Below are calculated outward shift of the neighbours and maximum shift of a host atom for 18 point defects in crystals that contain tellurium. Method: PET-MAD-S 1.6, program: UPET.

| crystal | crystal structure | defect | mean outward shift of neighbours (Å) | max. shift of a host atom (Å) |
|---|---|---|---|---|
| Zn5HgTe6 | P3m1 | Zn-on-Te antisite (site 3 of 6), cell of 36 atoms | −0.022 | 0.040 |
| PbTe | rock salt | Pb-on-Te antisite, cell of 32 atoms | −0.069 | 0.069 |
| ZnCd2TeSe2 | P3m1 | Zn-on-Te antisite, cell of 24 atoms | −0.031 | 0.070 |
| CuBiTeO | P4/nmm | Te-on-Bi antisite, cell of 32 atoms | −0.113 | 0.117 |
| Ge3SnTe3Se | P1 | Sn-on-Ge antisite (site 1 of 3), −1% biaxial strain in the (001) plane, cell of 32 atoms | 0.078 | 0.122 |
| Ti5Te4 | I4/m | Te vacancy, cell of 26 atoms | −0.026 | 0.146 |
| TlAgTe | Pnma | Tl vacancy, cell of 23 atoms | −0.044 | 0.217 |
| GaInTe2 | R-3m | Ga-on-Te antisite, cell of 28 atoms | −0.216 | 0.228 |
| Ge4Te3S | Cm | Ge-on-S antisite, cell of 32 atoms | −0.105 | 0.244 |
| Bi3SbTe5Se | – | Te vacancy (site 5 of 5), sheet, cell of 19 atoms | −0.133 | 0.267 |
| BiSbTe3 | – | Te vacancy (next to 2 Bi and 1 Sb), sheet, cell of 19 atoms | −0.102 | 0.281 |
| Zn2Hg3Te4Se | R3m | Zn vacancy (next to 4 Te), cell of 29 atoms | −0.119 | 0.333 |
| Mg2TeS | P-4m2 | Te vacancy, cell of 31 atoms | −0.322 | 0.338 |
| Hg3Te2Br2 | I2_13 | Br vacancy, cell of 27 atoms | 0.367 | 0.373 |
| Zn2TeS | R3m | Zn-on-Te antisite, cell of 28 atoms | −0.216 | 0.435 |
| Mg3CdTeS3 | P3m1 | S vacancy (next to 3 Cd and 1 Mg), cell of 31 atoms | −0.172 | 0.822 |
| InTe | rock salt | Te vacancy, cell of 31 atoms | −0.289 | 1.334 |
| BiSbTe2Se | – | Sb vacancy (next to 6 Te), sheet, cell of 19 atoms | −0.455 | 2.457 |

- Of all the crystals here, the Zn-on-Te antisite in Zn5HgTe6 has the smallest maximum shift of a host atom, 0.040 Å, and the Sb vacancy in BiSbTe2Se the largest, 2.457 Å.
- On the whole, outward shift of the neighbours goes down as maximum shift of a host atom goes up: where the maximum shift of a host atom is larger, the outward shift of the neighbours tends to be smaller.
- This does not hold for the Br vacancy in Hg3Te2Br2 and the Te-on-Bi antisite in CuBiTeO, though: the maximum shift of a host atom of the Br vacancy in Hg3Te2Br2 is larger (0.373 Å compared with 0.117 Å), yet its outward shift of the neighbours is larger than that of the Te-on-Bi antisite in CuBiTeO (0.367 Å compared with −0.113 Å).